### Crystals of three elements: elastic constant C13, density of states near the Fermi level and shear modulus

Below are PBEsol results for 20 crystals of three elements. The calculations were run in the unnamed plane-wave code and give the elastic constant C13, density of states near the Fermi level and shear modulus of each crystal.

| crystal | structure | C13 (GPa) | DOS within 0.2 eV of the Fermi level (states/eV per atom) | shear modulus (GPa) |
|---|---|---|---|---|
| Ta2MoN3 | P-6m2 | 217.19 | 0.38 | 205.9 |
| TaVC2 | P-3m1 | 208.48 | 0.56 | 181.6 |
| Nb2VC3 | P-3m1 | 208.08 | 0.42 | 208.9 |
| NbMoN2 | P6_3/mmc | 202.06 | 0.28 | 249.2 |
| Al2NiPt | I4/mmm | 169.29 | 0.41 | 48.3 |
| NiRuSi4 | P4/mmm | 155.13 | 0.35 | 49.2 |
| Ti2CO | R-3m | 146.12 | 0.41 | 147.0 |
| Ti2RuC | P6_3/mmc | 137.87 | 0.69 | 77.2 |
| CuAuPd2 | P3m1 | 133.97 | 0.76 | 54.5 |
| MgPt2W | P4/mmm | 133.96 | 0.51 | 108.4 |
| ZrTaCu | I4mm | 126.18 | 0.94 | 33.6 |
| WSiC2 | R3m | 125.73 | 0.40 | 114.8 |
| TiAlCu2 | P4/mmm | 119.28 | 0.63 | 66.0 |
| YFe2Si2 | I4/mmm | 111.36 | 0.89 | 87.5 |
| Ti2MoGe2 | P4/mbm | 101.14 | 0.39 | 91.0 |
| AgAuSn | R3m | 90.78 | 0.31 | 19.1 |
| Ni3Sn2P2 | R-3m | 85.69 | 0.58 | 42.0 |
| Ti2Pb2O5 | P4/mmm | 69.30 | 0.34 | 56.6 |
| ScInCu | P6_3/mmc | 57.44 | 0.74 | 45.6 |
| Li4CuF5 | I4/mmm | 46.29 | 0.07 | 20.5 |

Of all crystals listed, Ta2MoN3 has the highest elastic constant C13 (217.19 GPa). Li4CuF5 has the lowest elastic constant C13 (46.29 GPa). There is a tendency for shear modulus and elastic constant C13 to move in the same direction. Crystals with a higher shear modulus mostly show a higher elastic constant C13.

Compare WSiC2 with Al2NiPt. The shear modulus is 114.8 GPa for WSiC2 and 48.3 GPa for Al2NiPt. The elastic constant C13, however, is 125.73 GPa for WSiC2 and 169.29 GPa for Al2NiPt, so that of WSiC2 is lower. 3 crystals in the table contain tantalum. Their mean elastic constant C13 is 183.95 GPa. The remaining crystals average 123.15 GPa.